**Maximum shift of a host atom, outward shift of the neighbours and defect formation energy across point defects in crystals that contain tin**

Here 14 point defects in crystals that contain tin appear with their maximum shift of a host atom, outward shift of the neighbours and defect formation energy, each computed with r2SCAN using VASP.

```
crystal      crystal structure                                                       defect  max. shift of a host atom (Å)  mean outward shift of neighbours (Å)  defect formation energy (eV)
Si2GeSn                   P3m1                          Si-on-Sn antisite, cell of 36 atoms                          0.178                                −0.173                         −0.38
Si4SnC5                    I-4                           C-on-Si antisite, cell of 40 atoms                          0.214                                −0.207                          4.14
CdSnTeSe                   R3m                                 Se vacancy, cell of 27 atoms                          0.567                                −0.157                          2.19
CdSnAs2                  I-42d                          As-on-Sn antisite, cell of 32 atoms                          0.085                                −0.081                          1.27
Si5Sn3                    Cmm2         Sn vacancy (next to 3 Si and 1 Sn), cell of 31 atoms                          0.716                                −0.369                          2.56
Si5SnC6                     Cm                   Si vacancy (site 1 of 5), cell of 35 atoms                          0.600                                −0.007                          7.40
Si5GeSn2                  Amm2                          Si-on-Ge antisite, cell of 32 atoms                          0.036                                −0.034                          0.04
SiGe7Sn4                  P3m1                   Sn vacancy (site 2 of 4), cell of 35 atoms                          0.587                                −0.556                          2.35
SnPb4Te3Se2                R3m                   Pb vacancy (site 2 of 4), cell of 29 atoms                          0.211                                 0.125                          1.85
Si3Ge2Sn3C4                 Cm                   Sn vacancy (next to 4 C), cell of 35 atoms                          0.352                                 0.343                          2.49
Si2Ge5Sn                  P3m1           Sn-on-Ge antisite (next to 4 Si), cell of 32 atoms                          0.136                                 0.113                          0.35
ZnSnAs2                    R3m  Zn-on-As antisite (next to 1 Sn and 3 Zn), cell of 28 atoms                          0.251                                 0.086                          2.22
Si4GeSn3                 P-43m                                 Si vacancy, cell of 31 atoms                          0.287                                −0.229                          2.04
Al2SnPbO6                   R3                   Al vacancy (site 2 of 2), cell of 39 atoms                          0.547                                 0.213                          7.84
```

The Sn vacancy in SiGe7Sn4 shows the smallest outward shift of the neighbours, −0.556 Å, and the Sn vacancy in Si3Ge2Sn3C4 the largest, 0.343 Å. Across these crystals, the outward shift of the neighbours does not follow the maximum shift of a host atom in any clear way.